Table of crystals that contain gallium with longitudinal speed of sound, transverse speed of sound and band gap

Below are 8 crystals that contain gallium. The columns give their longitudinal speed of sound, transverse speed of sound and band gap. These values come from PBEsol calculations in VASP. Unlike the other values, the mean atomic mass is not computed. It comes from the formula alone.

| crystal | structure | mean atomic mass (u) | longitudinal speed of sound (km/s) | transverse speed of sound (km/s) | band gap (eV) |
|---|---|---|---|---|---|
| Al2Ga4P3N3 | C222 | 39 | 7.1 | 4.0 | 0.917 |
| YGaO3 | cubic perovskite | 41 | 7.4 | 4.1 | 2.726 |
| Ga5InN6 | P4/mmm | 46 | 7.2 | 4.2 | 0.000 |
| GaInCu2S4 | I-42m | 55 | 5.1 | 2.6 | 0.261 |
| NbGaFe2 | Heusler | 69 | 6.6 | 3.7 | 0.000 |
| Ga3SbAs2 | P3m1 | 80 | 4.5 | 2.6 | 0.000 |
| Ga4InSbAs4 | R3m | 82 | 4.4 | 2.5 | 0.000 |
| GaAgHg2Se3S | Cm | 106 | 3.4 | 1.6 | 0.000 |

The transverse speed of sound mostly grows with the longitudinal speed of sound. A few crystals may break this pattern. Compare YGaO3 with Ga5InN6. The longitudinal speed of sound is higher for YGaO3, at 7.4 km/s against 7.2 km/s. The transverse speed of sound of YGaO3, 4.1 km/s, is nevertheless lower than that of Ga5InN6, 4.2 km/s. The highest transverse speed of sound belongs to Ga5InN6, with 4.2 km/s. The lowest belongs to GaAgHg2Se3S, with 1.6 km/s.